# A table of isotopically pure lattice thermal conductivity at 300 K, lattice parameter c and maximum zone-centre phonon frequency without LO shift for crystals of space group Pmc2_1 that contain nitrogen

The table below lists 10 crystals of space group Pmc2_1 that contain nitrogen with their isotopically pure lattice thermal conductivity at 300 K, lattice parameter c and maximum zone-centre phonon frequency without LO shift, all of them calculated with PBEsol in VASP 6.6.1. Whether all of these crystals can be made is not something this kind of calculation shows, and some of them exist only on paper.

| crystal | lattice thermal conductivity at 300 K, single isotopes (W/(m K)) | c (Å) | max. phonon at Γ, no LO shift (cm⁻¹) |
|---|---|---|---|
| AlBN2 | 73 | 4.556 | 1007.81 |
| B2PN | 159 | 4.765 | 956.07 |
| GaAlN2 | 127 | 5.097 | 713.47 |
| ZnAlNO | 26 | 5.102 | 770.41 |
| ScGaN2 | 39 | 5.111 | 660.30 |
| ZnGaNO | 39 | 5.209 | 671.79 |
| InAlN2 | 69 | 5.376 | 707.54 |
| ZnInNO | 19 | 5.475 | 595.48 |
| AlGaPN | 34 | 5.686 | 695.47 |
| Ga2PN | 57 | 5.744 | 577.30 |

Ga2PN comes out with the largest lattice parameter c in the table, 5.744 Å, while AlBN2 has the smallest, 4.556 Å. On the whole, the higher the maximum zone-centre phonon frequency without LO shift, the smaller the lattice parameter c, as a rule rather than without fail. The tendency does not hold for every pair. InAlN2 has the higher maximum zone-centre phonon frequency without LO shift (707.54 cm⁻¹ against 660.30 cm⁻¹ for ScGaN2), yet its lattice parameter c of 5.376 Å is larger than that of ScGaN2, at 5.111 Å.